Listed are 7 crystals of space group P1 with their density and volume per atom, each calculated with r2SCAN in VASP.

```
crystal	density (g/cm³)	volume per atom (Å³)
HgTe	8.4	32.6
Ga2AsP	4.7	21.5
TiAl3	3.5	15.5
PbHNO4	5.0	13.6
ZnO	5.7	11.9
H3F2	1.2	11.5
H4CO	0.8	11.2
```

The density and the volume per atom tend to increase together across the table. The tendency does not hold for ZnO and Ga2AsP: the density of ZnO is higher (5.7 g/cm³ against 4.7 g/cm³), but its volume per atom, 11.9 Å³, is smaller than that of Ga2AsP, 21.5 Å³.

The relation used here is density = 1.6605 × mean atomic mass / volume per atom, with mass in u, volume in Å³ and density in g/cm³. In the table, the largest volume per atom belongs to HgTe (32.6 Å³) and the smallest volume per atom to H4CO (11.2 Å³). The mean volume per atom is 12.1 Å³ for the 3 crystals that contain hydrogen and 20.4 Å³ for all others.